# Band gaps of crystals of space group P4/nmm that contain fluorine

The band gaps of 10 crystals of space group P4/nmm that contain fluorine, calculated at the PBE level with VASP 6.6.1, are listed in the table. Unlike the other quantities, the mean atomic mass is fixed by the chemical formula and requires no calculation.

```
crystal	band gap (eV)	mean atomic mass (u)
KF	5.2	29.0
SiF2	2.3	22.0
CaGaF3	0.8	33.4
EuZnAsF	0.6	77.8
EuAgSeF	0.4	89.4
Ta2F	0.0	127.0
Ni2F	0.0	45.5
ZrF	0.0	55.1
IrF	0.0	105.6
GdIrF	0.0	122.8
```

Crystals with a higher mean atomic mass tend to show a smaller band gap. One counterexample is found in EuAgSeF, whose mean atomic mass is higher than that of Ni2F (89.4 u against 45.5 u) while its band gap is larger (0.4 eV against 0.0 eV).

Smaller band gaps than measured are usually obtained with PBE.